Cadmium-doped crystals compared by substitution energy and maximum gap near the Fermi level

The table lists substitution energy and maximum gap near the Fermi level for 18 cadmium-doped crystals, calculated with PBE in Quantum ESPRESSO.

| crystal | crystal structure | defect | substitution energy (eV) | max. gap near the Fermi level (eV) |
|---|---|---|---|---|
| Al3GaIn2N6 | P3m1 | Cd-doped, cell of 48 atoms | 3.3 | 0.9 |
| Al2GaN3 | P3m1 | Cd-doped, cell of 48 atoms | 4.0 | 2.4 |
| AlGaO3 | R3c | Cd-doped, cell of 40 atoms | 4.2 | 3.1 |
| ScGa2InO6 | R3 | Cd-doped, cell of 40 atoms | 3.0 | 2.4 |
| AlInO3 | R32 | Cd-doped, cell of 40 atoms | 2.8 | 2.1 |
| Tl2PdCl4 | P4/mmm | Cd-doped, cell of 28 atoms | 1.0 | 1.1 |
| RbAlF4 | P4/mbm | Cd-doped, cell of 24 atoms | 8.4 | 5.7 |
| AlIn3O6 | R3 | Cd-doped, cell of 40 atoms | 2.8 | 1.5 |
| YAl3N4 | C2/m | Cd-doped, cell of 32 atoms | 4.5 | 1.9 |
| GaInP2 | P3m1 | Cd-doped, cell of 36 atoms | 0.9 | 0.3 |
| GaFe3O6 | R3 | Cd-doped, cell of 40 atoms | 2.6 | 0.3 |
| Ag2BrCl | Imma | Cd-doped, cell of 32 atoms | -0.1 | 0.7 |
| KAg2SbS4 | I-42m | Cd-doped, cell of 32 atoms | -0.2 | 0.7 |
| Al3GaAsP3 | Pmm2 | Cd-doped, cell of 32 atoms | 1.5 | 1.3 |
| Sc4Se3S3 | – | Cd-doped, sheet, cell of 20 atoms | 4.2 | 1.4 |
| ZnCu2O4 | I4_1/amd | Cd-doped, cell of 28 atoms | 0.5 | 0.3 |
| LiCuO | I4/mmm | Cd-doped, cell of 36 atoms | 2.7 | 0.8 |
| GaIn3O6 | R3 | Cd-doped, cell of 40 atoms | 3.6 | 0.9 |

For the 8 crystals that contain aluminium, the mean maximum gap near the Fermi level is 2.4 eV. For all other crystals it is 0.9 eV. The maximum gap near the Fermi level and the substitution energy tend to rise together: a larger maximum gap near the Fermi level usually comes with a higher substitution energy. Cd-doped ScGa2InO6 and Cd-doped Sc4Se3S3 go against this. The maximum gap near the Fermi level is 2.4 eV for Cd-doped ScGa2InO6 and 1.4 eV for Cd-doped Sc4Se3S3, while the substitution energy is 3.0 eV for Cd-doped ScGa2InO6 and 4.2 eV for Cd-doped Sc4Se3S3, so Cd-doped ScGa2InO6 has the lower substitution energy despite its larger maximum gap near the Fermi level. Cd-doped AlInO3 and Cd-doped GaIn3O6 also go against the tendency. The maximum gap near the Fermi level of Cd-doped AlInO3 is larger, at 2.1 eV compared with 0.9 eV for Cd-doped GaIn3O6, but its substitution energy is lower, with 2.8 eV against 3.6 eV.

All defects here are neutral. Their energies are given for atoms exchanged with the pure elements.